Volume per atom, band gap and shortest interatomic distance of crystals of three elements

The table below lists the volume per atom, band gap and shortest interatomic distance of 13 crystals of three elements, calculated with PBEsol in the unnamed plane-wave code.

| crystal | volume per atom (Å³) | band gap (eV) | shortest distance (Å) |
|---|---|---|---|
| NaCdI3 (cubic perovskite) | 39.8 | 0.00 | 2.92 |
| TlInTe2 (I4/mcm) | 31.5 | 0.27 | 2.83 |
| SrSnSe3 (cubic perovskite) | 28.8 | 0.00 | 2.62 |
| Ba4Sb2O (I4/mmm) | 35.0 | 0.53 | 2.60 |
| Sr3BiN (Pm-3m) | 27.6 | 0.20 | 2.59 |
| SrSnS3 (cubic perovskite) | 24.6 | 0.00 | 2.49 |
| Sr4P2O (I4/mmm) | 25.6 | 1.10 | 2.38 |
| YLuO3 (cubic perovskite) | 15.1 | 0.63 | 2.11 |
| LaTiO3 (cubic perovskite) | 11.9 | 0.00 | 1.95 |
| Sr3Ti2O7 (I4/mmm) | 12.7 | 1.93 | 1.94 |
| LiTaO3 (R3c) | 10.5 | 3.80 | 1.92 |
| LaNbO4 (I4_1/a) | 13.8 | 4.20 | 1.87 |
| CaMnF6 (R-3) | 14.6 | 3.19 | 1.81 |

The volume per atom and the shortest interatomic distance tend to rise together: a larger volume per atom usually comes with a larger shortest interatomic distance. For CaMnF6 (volume per atom 14.6 Å³, shortest interatomic distance 1.81 Å) and LaTiO3 (volume per atom 11.9 Å³, shortest interatomic distance 1.95 Å), the tendency fails: the larger volume per atom belongs to CaMnF6, yet its shortest interatomic distance is smaller. The shortest interatomic distance is largest for NaCdI3 and smallest for CaMnF6, with values of 2.92 Å and 1.81 Å. Among the 7 crystals that contain oxygen, the shortest interatomic distance averages 2.11 Å, while the others average 2.54 Å.